Computed values of density, c-axis phonon-limited resistivity at 300 K, c-axis product of resistivity and mean free path and electron mean free path at 300 K, crystals that contain copper

Here you find 13 crystals that contain copper, each with its density, c-axis phonon-limited resistivity at 300 K, c-axis product of resistivity and mean free path and electron mean free path at 300 K. These numbers come from r2SCAN calculations run in the unnamed plane-wave code.

```
crystal            density (g/cm³)  c-axis phonon-limited resistivity at 300 K (μΩ cm)  c-axis product of resistivity and mean free path (×10⁻¹⁶ Ω m²)  electron mean free path at 300 K (nm)
NiCu3 (I4/mmm)               9.303                                                   2                                                            7.47                                  36.67
Cu3Ag (I4/mmm)               9.576                                                   2                                                            7.18                                  35.40
Al2Cu (I4/mcm)               4.519                                                   5                                                            6.98                                  15.97
Al2Cu (P-3m1)                4.554                                                   8                                                           14.23                                  22.46
Al3CuRu2 (P4/mmm)            7.269                                                  12                                                           23.01                                  18.66
CuRu3 (P-6m2)               11.518                                                  14                                                            9.60                                   7.03
Cu2Ru (CdI2 type)           10.211                                                  17                                                            9.20                                   5.55
SrZnCuGe2 (I-4m2)            6.269                                                  19                                                           23.50                                  13.57
CuPd3 (I4/mmm)              11.229                                                  25                                                            9.57                                  10.40
Al4CuIr (I422)               6.709                                                  27                                                           16.25                                   6.67
Ti2CuW (P4/mmm)              9.390                                                  31                                                           10.62                                   3.12
TiAl2Cu (P-6m2)              4.633                                                  89                                                           61.63                                   9.79
Zr2CuSb3 (P-4m2)             7.628                                                 145                                                           67.91                                   5.91
```

On the whole, a higher c-axis phonon-limited resistivity at 300 K tends to come with a larger c-axis product of resistivity and mean free path. CuPd3 and Al3CuRu2 go against this tendency. With a c-axis phonon-limited resistivity at 300 K of 25 μΩ cm, CuPd3 is above Al3CuRu2 (12 μΩ cm), while the c-axis product of resistivity and mean free path of CuPd3, 9.57 ×10⁻¹⁶ Ω m², is smaller than that of Al3CuRu2, 23.01 ×10⁻¹⁶ Ω m². The largest c-axis product of resistivity and mean free path in the table belongs to Zr2CuSb3, with 67.91 ×10⁻¹⁶ Ω m², and the smallest to Al2Cu (I4/mcm), with 6.98 ×10⁻¹⁶ Ω m².